Here are defect formation energy, density of states near the Fermi level, maximum shift of a host atom and outward shift of the neighbours of 18 point defects in crystals that contain zirconium. Every number comes from an r2SCAN calculation in the unnamed plane-wave code.

| crystal | crystal structure | defect | defect formation energy (eV) | DOS within 0.4 eV of the Fermi level (states/eV per atom) | max. shift of a host atom (Å) | mean outward shift of neighbours (Å) |
|---|---|---|---|---|---|---|
| Zr4CN3 | C2/m | C-on-N antisite (site 2 of 2), cell of 32 atoms | 2.240 | 0.27 | 0.03 | -0.001 |
| ZrFe4P2 | P4_2/mnm | Fe-on-Zr antisite, cell of 28 atoms | 3.836 | 0.62 | 0.03 | -0.013 |
| Zr3NbC2N2 | R-3m | Zr-on-Nb antisite, cell of 32 atoms | -0.636 | 0.30 | 0.04 | 0.037 |
| Zr4O | R-3 | O vacancy (site 2 of 2), cell of 29 atoms | 0.038 | 0.67 | 0.05 | 0.008 |
| ZrAl3 | I4/mmm | Al vacancy (site 3 of 3), cell of 39 atoms | 1.896 | 0.28 | 0.05 | -0.008 |
| Zr2Ta5C7 | C2/m | Zr-on-Ta antisite (site 3 of 3), cell of 28 atoms | -0.626 | 0.28 | 0.05 | 0.048 |
| ZrTi7N4 | Amm2 | N vacancy (site 1 of 3), cell of 23 atoms | 4.596 | 0.58 | 0.06 | 0.033 |
| ZrAl2Ga | I4/mmm | Ga-on-Al antisite, cell of 36 atoms | -0.014 | 0.30 | 0.06 | 0.009 |
| ZrNb3C4 | R-3m | Nb vacancy (site 2 of 2), cell of 31 atoms | 5.018 | 0.27 | 0.07 | 0.050 |
| ZrTi2Ga4 | I4/mmm | Ti vacancy, cell of 27 atoms | 2.184 | 0.61 | 0.08 | -0.067 |
| ZrTi3Si8 | Amm2 | Ti-on-Si antisite (next to 4 Si, 2 Ti and 2 Zr), cell of 36 atoms | 1.270 | 0.35 | 0.13 | 0.050 |
| ZrTa4C5 | C2/m | Ta vacancy (site 1 of 2), cell of 29 atoms | 4.527 | 0.24 | 0.14 | 0.087 |
| Zr3Hf2N5 | C2/m | Hf vacancy, cell of 29 atoms | 2.045 | 0.24 | 0.14 | 0.131 |
| Zr5TaGe4 | P4/m | Zr vacancy (4-fold site), cell of 29 atoms | 2.965 | 0.54 | 0.17 | -0.031 |
| ScZrHg6 | P-6m2 | Zr-on-Hg antisite (site 1 of 2), cell of 24 atoms | 0.165 | 0.60 | 0.19 | -0.020 |
| ZrH | P4_2/mmc | Zr vacancy, cell of 31 atoms | 2.907 | 0.51 | 0.20 | -0.098 |
| ZrVC2 | P4/mmm | C vacancy (next to 4 V and 2 Zr), +1.5% biaxial strain in the (001) plane, cell of 31 atoms | -1.320 | 0.38 | 0.27 | 0.174 |
| ZrTiSi4 | Amm2 | Si vacancy (site 1 of 4), cell of 29 atoms | 1.091 | 0.28 | 0.32 | -0.061 |

I see no consistent connection between outward shift of the neighbours and defect formation energy in these data.

The defects are neutral, and their energies are for atoms exchanged with the pure elements.